Table of volume per atom, band gap and formation energy: crystals that contain lanthanum

This table collects 13 crystals that contain lanthanum. Their volume per atom, band gap and formation energy were calculated with VASP at the PBEsol level. As is usual for PBEsol, the calculated band gaps are likely somewhat smaller than measured ones. Not all of these crystals are necessarily makeable, and calculations like these cannot settle that. Some exist only on paper.

| crystal | structure | volume per atom (Å³) | band gap (eV) | formation energy (eV/atom) |
|---|---|---|---|---|
| Ca3La3Sn2 | Pmmm | 30.608 | 0.00 | −0.44 |
| LaH2F | P4/mmm | 24.318 | 1.94 | −1.42 |
| LaCd2Ge2 | P-3m1 | 24.171 | 0.00 | −0.37 |
| LaYMgOs | F-43m | 22.855 | 0.00 | −0.01 |
| LaRu3SiGe | P6_3/mmc | 16.746 | 0.00 | −0.53 |
| LaTiSeO2 | P4/mmm | 15.922 | 0.00 | −2.39 |
| La3LuO6 | Pm | 15.154 | 3.73 | −3.51 |
| LaScO3 | R32 | 14.106 | 3.71 | −3.47 |
| La2ScAlN4 | R3m | 13.664 | 0.19 | −1.28 |
| La2Sc4GaInN8 | Cmmm | 13.157 | 0.00 | −1.16 |
| LaY2AlO6 | P3m1 | 12.840 | 3.18 | −3.21 |
| LaYSc2O6 | R32 | 12.695 | 3.91 | −3.59 |
| LaAlO3 | R3 | 12.370 | 3.98 | −3.09 |

There is a general trend in the table for the band gap to be smaller where the formation energy is higher. The trend does not hold for La2ScAlN4 and LaTiSeO2. La2ScAlN4 has a higher formation energy than LaTiSeO2 (−1.28 eV/atom and −2.39 eV/atom). Its band gap of 0.19 eV is still larger than the 0.00 eV of LaTiSeO2. Of the crystals in the table, 6 contain oxygen. Their mean band gap is 3.08 eV, while the rest average 0.30 eV.